## Calculated ionisation energy and mean nearest-neighbour distance of films that contain silicon

For 11 films that contain silicon we compute the ionisation energy and mean nearest-neighbour distance with PBE, using VASP 6.6.1, and collect the results in the table below.

```
crystal,crystal structure,film,ionisation energy (eV),mean nearest-neighbour distance (Å)
HfTiSi2C4(11-20),P3m1,6.5 Å,3.88,1.894
SiSnC2(11-20),P3m1,6.7 Å,5.06,1.938
LiSi2N3(110),Cmc2_1,13.8 Å,5.54,1.759
LiAgSi4N6(110),–,"9 Å, Ag at the surface",4.66,1.776
Zr2Pt2SiGe(11-20),R3m,4.4 Å,3.90,2.546
MgSiO3(001),C2/m,22.2 Å,6.02,1.708
Mg2Si(110),antifluorite,4.5 Å,3.79,2.689
TiSiO4(100),Cmmm,6.3 Å,7.76,1.764
TiSiC2(11-20),P6_3mc,6.5 Å,4.39,1.875
CoMoSi(110),–,"8 Å, Co at the surface",4.74,2.322
K2PtSi2(11-20),P-3m1,5.7 Å,3.03,2.637
```

The table shows a general tendency for the ionisation energy to drop as the mean nearest-neighbour distance grows. SiSnC2(11-20) and LiAgSi4N6(110) depart from the trend. With a mean nearest-neighbour distance of 1.938 Å, SiSnC2(11-20) exceeds LiAgSi4N6(110) (1.776 Å), yet the ionisation energy of SiSnC2(11-20), 5.06 eV, is higher than that of LiAgSi4N6(110), 4.66 eV. A near match in mean nearest-neighbour distance between LiAgSi4N6(110) (1.776 Å) and TiSiO4(100) (1.764 Å) does not carry over to the ionisation energy, which is 4.66 eV for the one and 7.76 eV for the other. The ionisation energy spans a range from 3.03 eV for K2PtSi2(11-20) to 7.76 eV for TiSiO4(100).